## Films with (100) faces: density of states near the Fermi level and work function

Here we look at 11 films with (100) faces. The table shows their density of states near the Fermi level and work function. We calculated these values with LDA, using VASP. Before these calculations, the structures were relaxed. The method used for that step was PBEsol.

| crystal | crystal structure | film | DOS within 0.2 eV of the Fermi level (states/eV per atom) | work function (eV) |
|---|---|---|---|---|
| CaZn2Ge2(100) | P4/nmm | 4.2 Å | 0.39 | 4.25 |
| Y2Ni2Ge(100) | – | 8 Å, Ni at the surface | 0.72 | 3.76 |
| CoW2B2(100) | Immm | 6.3 Å | 0.56 | 5.00 |
| ScBSe3(100) | I-4m2 | 5.4 Å | 0.51 | 5.04 |
| Nb3WC2(100) | – | 11 Å, W at the surface | 0.60 | 4.42 |
| Pt4Si2GeSn(100) | – | 7 Å, Sn at the surface | 0.39 | 4.94 |
| MnGaNi2(100) | I4/mmm | 5.6 Å | 0.72 | 4.74 |
| Ni2Ir3W5(100) | – | 11 Å, Ni at the surface | 0.78 | 4.93 |
| LaNi2Ge2(100) | I4/mmm | 4.2 Å | 0.90 | 4.17 |
| HfTi2Nb3C6(100) | C2/m | 13.3 Å | 0.36 | 4.16 |
| SrAg2As2(100) | P4/nmm | 6.6 Å | 0.49 | 4.44 |

Next, compare the density of states near the Fermi level with the work function. In this table, the two show no clear relation.